Calculations with PBEsol in GPAW gave the density of states near the Fermi level and surface energy of 16 films with (010) faces that contain phosphorus, which are listed in the table.

```
crystal,crystal structure,film,DOS within 0.2 eV of the Fermi level (states/eV per atom),surface energy (J/m²)
TaNbP2(010),Pmm2,5.0 Å,0.81,3.077
Co2W2BP(010),Pmn2_1,11.7 Å,0.84,3.030
TaNb3AsP3(010),Cm,5.0 Å,0.67,2.861
Nb2AsP(010),Imm2,8.5 Å,0.72,2.798
MnCoP(010),Pnma,3.4 Å,0.85,2.473
Co2P(010),Pnma,5.2 Å,1.32,2.462
TiWAsP(010),Imm2,5.0 Å,0.65,2.438
RuWP2(010),Pmn2_1,11.6 Å,0.64,2.385
MoP4(010),C2/c,11.1 Å,0.51,2.204
Ru2AsP(010),Pmn2_1,16.9 Å,0.75,2.119
Co2AsP(010),Pmn2_1,5.2 Å,1.00,2.000
WP2(010),Cmc2_1,11.1 Å,0.38,1.708
MoP2(010),Cmc2_1,11.1 Å,0.26,1.581
ZrP2(010),Pnma,5.2 Å,0.25,1.467
MoAsP(010),Cmc2_1,11.5 Å,0.34,1.243
NiP(010),Pbca,10.3 Å,0.49,1.106
```

Where the density of states near the Fermi level was higher, the surface energy was mostly higher too. Not every pair followed it. Co2AsP(010) had a higher density of states near the Fermi level than TaNb3AsP3(010) (1.00 states/eV per atom against 0.67 states/eV per atom), but a surface energy of 2.000 J/m², which was lower than the 2.861 J/m² of TaNb3AsP3(010). Of all entries, Co2P(010) had the highest density of states near the Fermi level, at 1.32 states/eV per atom, and ZrP2(010) the lowest, at 0.25 states/eV per atom. Averaged over the 4 crystals that contain cobalt, the density of states near the Fermi level was 1.00 states/eV per atom. For the remaining crystals the mean was 0.54 states/eV per atom.